# Calculated Debye temperature and Young's modulus of crystals that contain niobium

Given below are Debye temperature and Young's modulus of 10 crystals that contain niobium, as calculated with MACE-MPA-0 using MACE.

| crystal | elastic Debye temperature (K) | Young's modulus (GPa) |
|---|---|---|
| NbVO4 (Imm2) | 323.98 | 56.3 |
| TiNbPb2O6 (Pmm2) | 305.25 | 98.2 |
| Lu2ScNbO7 (Cm) | 343.45 | 103.0 |
| TiNb3Al12 (Im-3m) | 434.21 | 121.1 |
| Ta4Nb2O15 (Cm) | 365.12 | 121.2 |
| NbP4 (P4/mmm) | 503.37 | 167.2 |
| NbGeO4 (R-3m) | 543.90 | 204.3 |
| Nb3W2Mo (P3m1) | 335.47 | 218.5 |
| ZrTi2NbSi4 (Pm) | 556.01 | 230.3 |
| TaNb7P8 (Fmm2) | 527.62 | 287.3 |

Of all entries, ZrTi2NbSi4 has the highest Debye temperature (556.01 K) and TiNbPb2O6 the lowest (305.25 K). A higher Debye temperature mostly goes with a higher Young's modulus here. The trend is not followed by TiNb3Al12 and Nb3W2Mo. The Debye temperature of TiNb3Al12 is higher (434.21 K, against 335.47 K for Nb3W2Mo), while the Young's modulus of TiNb3Al12, at 121.1 GPa, is lower than the 218.5 GPa of Nb3W2Mo. The mean Debye temperature is 376.34 K for the 5 crystals that contain oxygen and 471.34 K for all others. Calculations like these leave open whether all of the crystals can be made. Some of them are only known on paper.